Calculations with GPAW 26.7.0 at the LDA level furnish the ionisation energy and minimum direct gap of the 12 films with (11-20) faces collected in the following table.

| crystal | crystal structure | film | ionisation energy (eV) | minimum direct gap (eV) |
|---|---|---|---|---|
| NaBiF4(11-20) | R-3m | 8.0 Å | 6.517 | 4.3 |
| Si3Ge(11-20) | P3m1 | 3.8 Å, H-capped | 5.720 | 3.0 |
| Zn5Be15Se2S18(11-20) | – | 9 Å, Se at the surface | 6.311 | 2.7 |
| Zn2AsBr(11-20) | R3m | 4.0 Å | 5.935 | 2.6 |
| ZnCdPF(11-20) | P-6m2 | 4.0 Å | 5.834 | 2.4 |
| ZnTe(11-20) | wurtzite | 6.4 Å | 5.639 | 2.2 |
| MgHgS2(11-20) | R3m | 6.1 Å | 6.044 | 1.8 |
| In2S3(11-20) | R-3 | 6.5 Å | 6.447 | 1.6 |
| Cd3Te2Se(11-20) | P3m1 | 8.9 Å | 5.519 | 1.3 |
| GeSn(11-20) | R-3m | 6.4 Å, H-capped | 4.790 | 1.1 |
| Ga2InSbAs2(11-20) | P3m1 | 8.4 Å | 4.860 | 1.0 |
| AlBAs2(11-20) | R3m | 5.5 Å | 4.485 | 0.6 |

The ionisation energy is highest for NaBiF4(11-20), with 6.517 eV, and lowest for AlBAs2(11-20), with 4.485 eV. On the whole, crystals with a larger minimum direct gap also have a higher ionisation energy, though the tendency is not without exceptions. Compare Si3Ge(11-20) with In2S3(11-20): the minimum direct gap is larger for Si3Ge(11-20) (3.0 eV, against 1.6 eV), whereas the ionisation energy is lower (5.720 eV, against 6.447 eV). For the other crystals the mean ionisation energy is 5.478 eV, while for the 3 that contain sulfur it is 6.267 eV.